Band gaps of crystals of space group Cm that contain nitrogen

The values in the following table, the band gaps of 17 crystals of space group Cm that contain nitrogen, were obtained from HSE06 calculations in the unnamed plane-wave code. All structures had been relaxed with PBEsol before the properties were calculated with a different method. The mean atomic mass listed here follows from the formula and is not an outcome of the calculations.

```
crystal        mean atomic mass (u)  band gap (eV)
TaCrN2                           65           0.00
Cr2WMo5N8                        55           0.00
Hf5Cr2WN8                        81           0.00
Al2In3SbN4                       58           0.00
CrW2MoN4                         71           0.00
YSc4InN6                         39           1.68
Y2ScGaN4                         44           1.79
ScGa2In3N6                       51           1.93
YScAlGaN4                        36           2.39
YAl3In2N6                        40           2.67
HfGe5N4O6                        43           2.72
Al3GaIn2N6                       39           2.82
Y3ScGa2N6                        45           2.85
ScAl2GaN4                        28           3.28
AlBN2                            16           3.68
ScGa2B3N6                        25           3.78
NaLi2Sc3N3Cl3                    27           4.78
```

- On the whole, the band gap is smaller where the mean atomic mass is higher, although the rule is not strict.
- Y3ScGa2N6 and YSc4InN6 provide a counterexample. The mean atomic mass of Y3ScGa2N6 is higher (45 u against 39 u), but the band gap of Y3ScGa2N6 is larger (2.85 eV against 1.68 eV).
- If we separate the 4 crystals that contain chromium from the rest, their mean band gap is 0.00 eV, compared with 2.64 eV for the rest.